**Calculated formation energy, mean nearest-neighbour distance and density of crystals that contain niobium**

Calculations with VASP 6.6.1 at the r2SCAN level yielded the formation energy, mean nearest-neighbour distance and density reported below for 7 crystals that contain niobium. The mean atomic mass is not a calculated result but follows directly from the chemical formula.

```
crystal      structure  formation energy (eV/atom)  mean atomic mass (u)  mean nearest-neighbour distance (Å)  density (g/cm³)
NbAg5Sn2          Pmm2                       0.155                108.71                                 2.87            9.521
Ta3Nb3Si4         Amm2                      -0.637                 93.39                                 2.53            9.840
HfTa2NbV2C4         Pc                      -0.673                 78.32                                 2.14           10.640
Ba2LaNbO6       P4/mmm                      -3.102                 60.25                                 2.28            5.988
Nb2MoN3           C2/m                      -0.893                 53.96                                 2.15            8.401
NbSi2             Cmcm                      -0.398                 49.69                                 2.51            5.504
ZrNbV2N4        P4/mmm                      -1.390                 42.76                                 2.16            6.756
```

In general, a higher density goes along with a higher mean atomic mass in this set. Not all pairs follow the trend. For HfTa2NbV2C4, the density is higher than for NbAg5Sn2 (10.640 g/cm³ against 9.521 g/cm³), while the mean atomic mass of HfTa2NbV2C4 (78.32 u) is lower than that of NbAg5Sn2 (108.71 u).

The atoms of NbAg5Sn2 take up more room than those of HfTa2NbV2C4 (19.0 Å³ against 12.2 Å³ per atom), and this outweighs their greater mass, so that NbAg5Sn2 is the less dense of the two. The density is highest for HfTa2NbV2C4 (10.640 g/cm³) and lowest for NbSi2 (5.504 g/cm³). These calculations do not establish that all of the crystals can be made. Some of them exist only on paper.